Below are 6 crystals of space group Pm-3m that contain fluorine with their band gaps, calculated with PBEsol using the unnamed code. The mean atomic mass is not a calculated result. It follows from the formula.

```
crystal,band gap (eV),mean atomic mass (u)
KCaF3,6.26,27
RbMnF3,1.37,39
RbCdF3,3.05,51
MnTlF3,2.32,63
RbHgF3,0.44,69
CsHgF3,0.53,78
```

- The largest band gap belongs to KCaF3 (6.26 eV), the smallest band gap to RbHgF3 (0.44 eV).
- On the whole, the mean atomic mass drops as the band gap rises, though not in every case.
- RbCdF3 and RbMnF3 go against this. RbCdF3 has the larger band gap (3.05 eV against 1.37 eV), yet its mean atomic mass is higher (51 u against 39 u).